Each row of the table corresponds to one of 11 crystals that contain scandium and gives its formation energy, effective electron mass, density and band gap. The values were calculated with PBEsol using VASP 6.6.1. Not every crystal here is known to be makeable, since calculations of this kind do not settle that question, and some exist only on paper.

| crystal | structure | formation energy (eV/atom) | electron mass (mₑ) | density (g/cm³) | band gap (eV) |
|---|---|---|---|---|---|
| LaScTa2O8 | P2 | −3.261 | 2.362 | 7.37 | 3.89 |
| ScAlGaBiO6 | R3 | −2.440 | 0.711 | 6.83 | 2.93 |
| La2YScO6 | P4/mmm | −3.247 | 0.780 | 5.88 | 1.83 |
| ScGa2InO6 | P3m1 | −2.192 | 0.237 | 5.67 | 1.95 |
| ScAl2InN4 | I-4m2 | −1.030 | 0.491 | 5.47 | 1.87 |
| ScGaCu2O4 | P-6m2 | −1.896 | 0.574 | 5.38 | 0.94 |
| YSc2InO6 | R32 | −3.034 | 0.415 | 5.27 | 2.16 |
| ScAsO4 | I4_1/a | −2.338 | 0.826 | 4.94 | 3.36 |
| Sc4Al3InN8 | P2/m | −1.402 | 0.249 | 4.87 | 0.72 |
| Sc2AlGa3N6 | Cm | −1.064 | 0.237 | 4.67 | 2.38 |
| YScAl4N6 | Pm | −1.369 | 0.323 | 4.54 | 1.19 |

Among the crystals listed, the highest density belongs to LaScTa2O8 (7.37 g/cm³) and the lowest density to YScAl4N6 (4.54 g/cm³). A higher formation energy mostly goes together with a lower density in this set, with some exceptions. Set against YSc2InO6, ScGa2InO6 breaks the pattern: with −2.192 eV/atom its formation energy is higher than the −3.034 eV/atom of YSc2InO6, but with 5.67 g/cm³ its density is higher than the 5.27 g/cm³ of YSc2InO6. The crystals ScAl2InN4 and ScAsO4 likewise depart from the tendency. Although ScAl2InN4 has the higher formation energy of the two, −1.030 eV/atom against −2.338 eV/atom for ScAsO4, it shows the higher density, 5.47 g/cm³ against 4.94 g/cm³. A close match in formation energy does not imply a close match in density, as the comparison of LaScTa2O8 and La2YScO6 shows: their formation energies are −3.261 eV/atom and −3.247 eV/atom, their densities 7.37 g/cm³ and 5.88 g/cm³.